**Calculated elastic constant C33 and shear modulus of crystals that contain niobium**

Included here are 18 crystals that contain niobium, each with its elastic constant C33 and shear modulus. The calculations were carried out in UPET at the PET-OMat-S level.

| crystal | structure | C33 (GPa) | shear modulus (GPa) |
|---|---|---|---|
| NbGaCS | R3m | 153.8 | 58.88 |
| TiNbCo8W2 | P3m1 | 354.7 | 98.04 |
| Ti4NbN5 | R-3m | 424.7 | 142.23 |
| ZrNbCN | P3m1 | 497.5 | 127.34 |
| Nb3Co12W | P4/mmm | 313.2 | 116.44 |
| Na2TaNbS6 | R3 | 38.7 | 13.82 |
| Nb2GaAsS4 | P-3m1 | 161.5 | 15.31 |
| Nb2Co3Ru3 | P-4m2 | 313.3 | 101.32 |
| NbMo2CN2 | P-6m2 | 767.4 | 213.29 |
| ZrNb4AlN6 | P3m1 | 397.0 | 112.70 |
| Ta2NbP3 | P-62c | 276.0 | 37.81 |
| Hf2TiNb2N5 | R3m | 370.7 | 120.53 |
| Nb4V2C3N3 | P3m1 | 431.9 | 111.58 |
| NbRu6Mo | P4/mmm | 371.9 | 126.69 |
| NbAlNiCu | P4mm | 199.9 | 67.30 |
| Nb6AlPt | P-4m2 | 289.0 | 65.12 |
| TiNbCo4 | R-3m | 350.0 | 103.01 |
| NbWMoSi6 | I4mm | 425.8 | 146.67 |

Across the set, shear modulus ranges from 13.82 GPa for Na2TaNbS6 to 213.29 GPa for NbMo2CN2. Sorting the table by shear modulus shows that the elastic constant C33 is mostly higher where the shear modulus is higher, though not in every case. NbRu6Mo and Nb4V2C3N3 go against this tendency. The shear modulus of NbRu6Mo is higher (126.69 GPa compared with 111.58 GPa), but its elastic constant C33, at 371.9 GPa, is lower than the 431.9 GPa of Nb4V2C3N3. The mean shear modulus is 29.34 GPa for the 3 crystals that contain sulfur and 112.67 GPa for those that do not.